Data on crystals that contain lead: minimum direct gaps

The table below gives the minimum direct gaps of 9 crystals that contain lead, calculated with MS2 in VASP. The structures used had previously been relaxed with rev-vdW-DF2. The mean atomic mass requires no calculation, being determined by the formula.

```
crystal  structure  minimum direct gap (eV)  mean atomic mass (u)
Pb2SO        P-4m2                     0.48                 115.6
SnPbTeS       Amm2                     0.60                 121.4
PbO           Cmce                     1.77                 111.6
PbO         Pmn2_1                     1.78                 111.6
MgPbSeS      P-6m2                     1.81                  85.6
PbO       wurtzite                     2.00                 111.6
MgPbO2        P4mm                     2.10                  65.9
SnPb2I6       P3m1                     2.17                 143.8
PbO         P4/nmm                     2.23                 111.6
```

Judged from this table, minimum direct gap and mean atomic mass are not related in any obvious manner. Of the crystals listed, PbO (P4/nmm) has the largest minimum direct gap (2.23 eV) and Pb2SO the smallest minimum direct gap (0.48 eV).